Calculations with PBEsol in the unnamed plane-wave code gave the basal-plane product of resistivity and mean free path and Fermi velocity shown here. The table contains 17 crystals that contain lanthanum.

```
crystal,structure,basal-plane product of resistivity and mean free path (×10⁻¹⁶ Ω m²),mean Fermi velocity (×10⁵ m/s)
LaC2,I4/mmm,14.1,7.4
LaZrN2,R-3m,13.1,7.4
LaHfN2,R-3m,12.6,7.2
LaO2,I4/mmm,147.2,5.5
LaCu2,P6/mmm,9.5,5.5
LaN2,I4/mmm,11.3,4.7
LaGa2,P6/mmm,15.5,4.5
LaPd2,P6/mmm,13.0,4.1
LaAlSi,P-6m2,62.9,4.1
LaAlGa,P-6m2,15.8,4.1
La2CuPd,P4/mmm,9.2,3.9
LaI,NiAs type,22.0,3.8
La2CuAg,P4/mmm,11.1,3.8
LaAlGe,P-6m2,58.3,3.7
LaH,NiAs type,13.5,3.3
LaRu2,P6/mmm,9.2,3.3
LaZnAl,P-6m2,18.3,3.1
```

The basal-plane product of resistivity and mean free path is almost equal for LaZrN2 (13.1 ×10⁻¹⁶ Ω m²) and LaPd2 (13.0 ×10⁻¹⁶ Ω m²). The Fermi velocity is 7.4 ×10⁵ m/s for LaZrN2 and 4.1 ×10⁵ m/s for LaPd2. The basal-plane product of resistivity and mean free path and the Fermi velocity show no clear relation in this table. Split the table by whether the crystals contain nitrogen. The 3 that do have a mean Fermi velocity of 6.4 ×10⁵ m/s. The others average 4.3 ×10⁵ m/s.